This entry records calculated ionisation energy and electron affinity for 11 films with (11-20) faces. All values were obtained with revPBE as implemented in SIESTA. The geometries were not relaxed in these calculations but taken from an earlier relaxation with PBEsol.

| crystal | crystal structure | film | ionisation energy (eV) | electron affinity (eV) |
|---|---|---|---|---|
| ZrZnO3(11-20) | R3c | 7.9 Å | 6.0 | 2.52 |
| LiMoO2(11-20) | R-3m | 5.5 Å | 2.9 | 2.75 |
| Si5Sn(11-20) | P3m1 | 4.0 Å, H-capped | 5.0 | 2.85 |
| CaFeSO(11-20) | P6_3mc | 3.7 Å | 3.5 | 3.05 |
| GaAlN2(11-20) | P3m1 | 7.9 Å | 5.5 | 3.20 |
| ZnHgTeSe(11-20) | R3m | 4.3 Å | 5.3 | 3.27 |
| InCuO2(11-20) | R-3m | 6.6 Å | 4.4 | 3.98 |
| HgCdSe2(11-20) | P3m1 | 8.7 Å | 5.6 | 4.14 |
| MnCdTe2(11-20) | P-3m1 | 8.3 Å | 4.9 | 4.78 |
| MgSnAs2(11-20) | R3m | 6.4 Å | 4.9 | 4.81 |
| B2PN(11-20) | P3m1 | 4.3 Å | 5.2 | 5.02 |

The electron affinity ranges from 2.52 eV for ZrZnO3(11-20) to 5.02 eV for B2PN(11-20). Within this set, the ionisation energy shows no evident dependence on the electron affinity.